Calculated maximum gap near the Fermi level and substitution energy of point defects in crystals that contain indium

Below are 12 point defects in crystals that contain indium with their maximum gap near the Fermi level and substitution energy, all computed with r2SCAN using the unnamed plane-wave code.

```json
[
  {"crystal": "Ga3InO6", "crystal structure": "Cm", "defect": "N-doped, cell of 30 atoms", "max. gap near the Fermi level (eV)": 2.23, "substitution energy (eV)": 4.47},
  {"crystal": "Sc4In3N7", "crystal structure": "C2/m", "defect": "Cd-doped, cell of 28 atoms", "max. gap near the Fermi level (eV)": 1.69, "substitution energy (eV)": 1.88},
  {"crystal": "YAlInN3", "crystal structure": "P3m1", "defect": "Ti-doped, cell of 54 atoms", "max. gap near the Fermi level (eV)": 1.16, "substitution energy (eV)": -0.79},
  {"crystal": "InAg2BiS4", "crystal structure": "Pmn2_1", "defect": "Si-doped, cell of 32 atoms", "max. gap near the Fermi level (eV)": 1.09, "substitution energy (eV)": 0.39},
  {"crystal": "InAg2BSe4", "crystal structure": "I-4", "defect": "Ga-doped, cell of 32 atoms", "max. gap near the Fermi level (eV)": 1.02, "substitution energy (eV)": -0.01},
  {"crystal": "YScIn2N4", "crystal structure": "R-3m", "defect": "Ga-doped, cell of 32 atoms", "max. gap near the Fermi level (eV)": 0.92, "substitution energy (eV)": 4.64},
  {"crystal": "AlGa3In2N6", "crystal structure": "P3m1", "defect": "P-doped, cell of 48 atoms", "max. gap near the Fermi level (eV)": 0.78, "substitution energy (eV)": 1.84},
  {"crystal": "InP", "crystal structure": "zinc blende", "defect": "Bi-doped, cell of 32 atoms", "max. gap near the Fermi level (eV)": 0.64, "substitution energy (eV)": 2.04},
  {"crystal": "AgInTe2", "crystal structure": "I-42d", "defect": "Se-doped, cell of 32 atoms", "max. gap near the Fermi level (eV)": 0.52, "substitution energy (eV)": -0.25},
  {"crystal": "NaSrIn3P4", "crystal structure": "P-43m", "defect": "Cd-doped, cell of 36 atoms", "max. gap near the Fermi level (eV)": 0.44, "substitution energy (eV)": 0.86},
  {"crystal": "InCuSe2", "crystal structure": "I-42d", "defect": "Bi-doped, cell of 32 atoms", "max. gap near the Fermi level (eV)": 0.28, "substitution energy (eV)": 1.59},
  {"crystal": "InN", "crystal structure": "wurtzite", "defect": "Rh-doped, cell of 36 atoms", "max. gap near the Fermi level (eV)": 0.25, "substitution energy (eV)": 3.59}
]
```

The table shows no clear relation between maximum gap near the Fermi level and substitution energy. Ga-doped YScIn2N4 has the highest substitution energy in the table (4.64 eV), and Ti-doped YAlInN3 has the lowest substitution energy (−0.79 eV). The defects are neutral, and their energies are for atoms exchanged with the pure elements.